# Minimum direct gaps for a set of crystals of four elements

Below are calculated values of minimum direct gaps for 16 crystals of four elements. The calculations used MS2 in VASP. All calculations start from structures that had been relaxed with PBE+D3(BJ). The mean atomic mass needs no calculation. The formula fixes it.

| crystal | structure | mean atomic mass (u) | minimum direct gap (eV) |
|---|---|---|---|
| AgAsH4O4 | P2/m | 25 | 1.426 |
| YAgH4O4 | P2/m | 26 | 1.802 |
| TiSb2H2O6 | P-3m1 | 35 | 2.764 |
| ZrSb2H2O6 | P-3m1 | 39 | 3.589 |
| Sr2SnPbF8 | P4mm | 54 | 3.462 |
| ZrSnSeS3 | P3m1 | 64 | 1.538 |
| WMoSeS3 | P3m1 | 76 | 1.125 |
| W2MoSeS5 | Cm | 78 | 1.572 |
| HfSnSeS3 | P3m1 | 79 | 1.810 |
| W3MoSe2S6 | Imm2 | 83 | 1.220 |
| LuAgPF | R3m | 83 | 0.775 |
| WMoSe2S2 | Cm | 84 | 1.373 |
| ScSbTeSe2 | R3m | 90 | 1.210 |
| WMoSe3S | P3m1 | 91 | 1.524 |
| ScBiTe2Se | R3m | 118 | 0.632 |
| BiSbTe2Se | Cm | 133 | 0.251 |

ZrSb2H2O6 has the largest minimum direct gap in the table, at 3.589 eV. BiSbTe2Se has the smallest, at 0.251 eV. The minimum direct gap tends to fall as the mean atomic mass rises. Some crystals do not follow this.

Compare HfSnSeS3 with AgAsH4O4. The mean atomic mass of HfSnSeS3 is higher, at 79 u versus 25 u. Its minimum direct gap, at 1.810 eV versus 1.426 eV, is larger all the same. The 3 crystals that contain tellurium have a mean minimum direct gap of 0.698 eV. The others have a mean of 1.845 eV.